Net spin moments per atom of crystals of two elements

The table below lists the net spin moments per atom of 10 crystals of two elements, as calculated with WC in FLEUR. The crystal structures had been relaxed with PBEsol before these calculations. It should be noted that the mean atomic mass is taken from the formula rather than from the calculations.

```json
[
  {"crystal": "Fe5Co3 (Im-3m)", "mean atomic mass (u)": 57.0, "net moment per atom (μB)": 2.263},
  {"crystal": "CoRh (P-6m2)", "mean atomic mass (u)": 80.9, "net moment per atom (μB)": 0.948},
  {"crystal": "MnCo2 (cubic Laves)", "mean atomic mass (u)": 57.6, "net moment per atom (μB)": 2.187},
  {"crystal": "MnPt (CsCl type)", "mean atomic mass (u)": 125.0, "net moment per atom (μB)": 2.219},
  {"crystal": "FeCo (P4/nmm)", "mean atomic mass (u)": 57.4, "net moment per atom (μB)": 1.950},
  {"crystal": "VPt3 (I4/mmm)", "mean atomic mass (u)": 159.0, "net moment per atom (μB)": 0.108},
  {"crystal": "CoCu (Fd-3m)", "mean atomic mass (u)": 61.2, "net moment per atom (μB)": 0.788},
  {"crystal": "Rh3Ru5 (Im-3m)", "mean atomic mass (u)": 101.8, "net moment per atom (μB)": 0.168},
  {"crystal": "Fe4Co (I4/m)", "mean atomic mass (u)": 56.5, "net moment per atom (μB)": 2.243},
  {"crystal": "Co3Ni (I4/mmm)", "mean atomic mass (u)": 58.9, "net moment per atom (μB)": 1.378}
]
```

The largest net spin moment per atom in the table is found for Fe5Co3 (2.263 μB), the smallest for VPt3 (0.108 μB). Crystals with a higher mean atomic mass mostly have a smaller net spin moment per atom. MnPt and CoCu run against this tendency. Although MnPt has the higher mean atomic mass (125.0 u, compared with 61.2 u for CoCu), its net spin moment per atom of 2.219 μB is larger than the 0.788 μB of CoCu. The 3 crystals that contain iron have a mean net spin moment per atom of 2.152 μB, the others one of 1.114 μB.